Calculations with MACE-MPA-0 in MACE 0.3.16 gave the formation energy and volume per atom listed here for 7 crystals of four elements.

<table>
<tr><th>crystal</th><th>structure</th><th>formation energy (eV/atom)</th><th>volume per atom (Å³)</th></tr>
<tr><td>Zr2HfTiO8</td><td>R-3m</td><td>-3.36</td><td>10.800</td></tr>
<tr><td>HfTi2Nb3C6</td><td>C2/m</td><td>-0.75</td><td>11.200</td></tr>
<tr><td>ZrHf2NbO8</td><td>Pmm2</td><td>-3.34</td><td>11.295</td></tr>
<tr><td>CoNi2Pt2Si4</td><td>P3m1</td><td>-0.35</td><td>14.337</td></tr>
<tr><td>Ba2YCu3O6</td><td>P4/mmm</td><td>-2.02</td><td>15.417</td></tr>
<tr><td>Al10Co3PtRh</td><td>Pm</td><td>-0.53</td><td>15.777</td></tr>
<tr><td>Si2GeSnSe8</td><td>Pmmm</td><td>-0.04</td><td>24.193</td></tr>
</table>

The volume per atom is largest for Si2GeSnSe8 (24.193 Å³) and smallest for Zr2HfTiO8 (10.800 Å³). Where the formation energy is higher, the volume per atom is mostly larger too.

The tendency does not hold for HfTi2Nb3C6 and ZrHf2NbO8. Although the formation energy of HfTi2Nb3C6, -0.75 eV/atom, is higher than that of ZrHf2NbO8, -3.34 eV/atom, its volume per atom of 11.200 Å³ is smaller than the 11.295 Å³ of ZrHf2NbO8. The mean volume per atom is 11.098 Å³ for the 3 crystals that contain hafnium and 17.431 Å³ for the others.